Crystals that contain zinc: density and volume per atom

For 11 crystals that contain zinc, the density and volume per atom were calculated with PBE. The calculations were done in the unnamed code. The table shows the results. The calculations did not produce the mean atomic mass. It was worked out from the formula.

```
crystal	mean atomic mass (u)	density (g/cm³)	volume per atom (Å³)
Zn2BeSe3 (P6/mmm)	63	3.62	28.8
Zn3BH3 (P-6m2)	30	4.48	11.1
Zn6Bi (Pm-3m)	86	4.69	30.4
Zn4Se3S (Pmm2)	66	4.86	22.7
Zn3BeSe4 (Pmn2_1)	65	4.95	21.8
Zr2Zn2N3 (P4mm)	51	5.13	16.4
ZnSe (P-6m2)	72	5.27	22.8
Zn2GeN (R-3m)	54	5.55	16.3
ZnBe2Te5 (I4/m)	90	5.86	25.5
ZnGeN3 (I4/mcm)	36	6.03	9.9
ZrZnN (Cmmm)	57	6.58	14.3
```

Most crystals with a higher mean atomic mass also show a larger volume per atom. This does not have to hold for every pair. One exception can be seen when Zn4Se3S is compared with Zn2BeSe3. Zn4Se3S has the higher mean atomic mass, 66 u against 63 u. But its volume per atom is smaller, 22.7 Å³ against 28.8 Å³. ZrZnN and Zr2Zn2N3 also do not follow the tendency. Of the two, ZrZnN has the higher mean atomic mass, 57 u compared with 51 u. Its volume per atom, however, is smaller. It is 14.3 Å³ for ZrZnN and 16.4 Å³ for Zr2Zn2N3.